Calculated ionisation energy, minimum direct gap and electron affinity for films that contain hafnium

For 9 films that contain hafnium, we calculated the ionisation energy, minimum direct gap and electron affinity with LDA in VASP, and the results are gathered in the table below. We take the crystal structures as relaxed earlier with PBEsol.

| crystal | crystal structure | film | ionisation energy (eV) | minimum direct gap (eV) | electron affinity (eV) |
|---|---|---|---|---|---|
| HfTiO4(110) | Pmc2_1 | 7.1 Å | 7.9 | 3.45 | 4.4 |
| HfO2(001) | – | 10 Å, O at the surface | 7.6 | 3.57 | 4.1 |
| HfSnO4(100) | Cmmm | 10.2 Å | 7.6 | 1.19 | 6.5 |
| HfSiO4(010) | Cmmm | 9.8 Å | 7.1 | 0.96 | 6.2 |
| Cs2HfCl6(111) | Fm-3m | 17.9 Å | 7.0 | 4.06 | 2.9 |
| Hf2SeO3(001) | – | 10 Å, Se at the surface | 6.8 | 2.32 | 4.6 |
| HfSe2(001) | P2_1/c | 16.2 Å | 5.6 | 0.93 | 4.8 |
| HfGeTe4(110) | Cmc2_1 | 7.7 Å | 5.0 | 0.60 | 4.4 |
| HfSiC2(11-20) | R3m | 9.8 Å | 4.0 | 0.90 | 3.3 |

Crystals with a larger minimum direct gap mostly have a higher ionisation energy as well, although this is a tendency rather than a strict rule. An exception appears with Cs2HfCl6(111) and HfSnO4(100). The ionisation energy of Cs2HfCl6(111) is lower (7.0 eV, against 7.6 eV for HfSnO4(100)), even though Cs2HfCl6(111) has the larger minimum direct gap (4.06 eV, against 1.19 eV). The highest ionisation energy in the table belongs to HfTiO4(110) (7.9 eV). The lowest ionisation energy belongs to HfSiC2(11-20) (4.0 eV).